### Calculated Young's modulus and volume per atom of crystals that contain nitrogen

Here you find 11 crystals that contain nitrogen with their Young's modulus and volume per atom, all calculated with LDA using VASP.

| crystal | structure | Young's modulus (GPa) | volume per atom (Å³) |
|---|---|---|---|
| Sc3TiN4 | Pm-3m | 461 | 10.377 |
| ScAl2InN4 | Pmmm | 381 | 10.120 |
| HfTiN2 | P4/mmm | 476 | 10.242 |
| Mg2SiGeN4 | Pc | 246 | 10.960 |
| AgPN2 | I-42d | 230 | 10.623 |
| ZnSnN2 | P2_1/c | 150 | 13.698 |
| Ga3As2N | P3m1 | 107 | 18.252 |
| ScN | P6_3/mmc | 194 | 12.879 |
| Li2TaNbN4 | C2/m | 262 | 9.976 |
| Y3InN4 | R-3m | 271 | 13.542 |
| Al2GaInN4 | P3m1 | 242 | 11.634 |

No crystal in the table has a Young's modulus above that of HfTiN2 (476 GPa) or below that of Ga3As2N (107 GPa). I see a tendency for Young's modulus and volume per atom to move in opposite directions, with some exceptions. Not every pair fits. The volume per atom of Y3InN4 is larger than that of AgPN2 (13.542 Å³ against 10.623 Å³), although the Young's modulus of Y3InN4 is higher (271 GPa against 230 GPa).